**Calculated volume per atom, Young's modulus, density and Debye temperature for crystals that contain phosphorus**

For 9 crystals that contain phosphorus, the volume per atom, Young's modulus, density and Debye temperature were obtained from SevenNet-0 calculations carried out in SevenNet 0.13.0, and the results are compiled below.

```
crystal     structure  volume per atom (Å³)  Young's modulus (GPa)  density (g/cm³)  elastic Debye temperature (K)
EuScMn4P4        P2/m                  16.0                    127            5.605                          392.1
In6AsP5          C222                  26.8                     71            4.745                          267.5
ScP         rock salt                  18.8                    121            3.346                          469.3
AlGaInP3           Cm                  22.5                     82            3.745                          341.1
Hf2PC           P-3m1                  15.3                    192           10.877                          348.8
Al3GaAs2P2         Pm                  22.2                     91            3.392                          378.8
AlGa7SbP7          Cm                  21.7                     77            4.079                          320.0
Ba2LaPO6        Fm-3m                  14.4                    152            6.252                          416.2
AlGa2PN2        I-4m2                  14.2                    116            4.397                          435.0
```

The upper end of the Debye temperature range is occupied by ScP (469.3 K) and the lower end by In6AsP5 (267.5 K). A broad inverse correlation between Debye temperature and volume per atom is observed, with a higher Debye temperature mostly going together with a smaller volume per atom. This tendency is not followed by ScP and Hf2PC. Although the Debye temperature of ScP is higher (469.3 K against 348.8 K), its volume per atom of 18.8 Å³ is larger than the 15.3 Å³ of Hf2PC.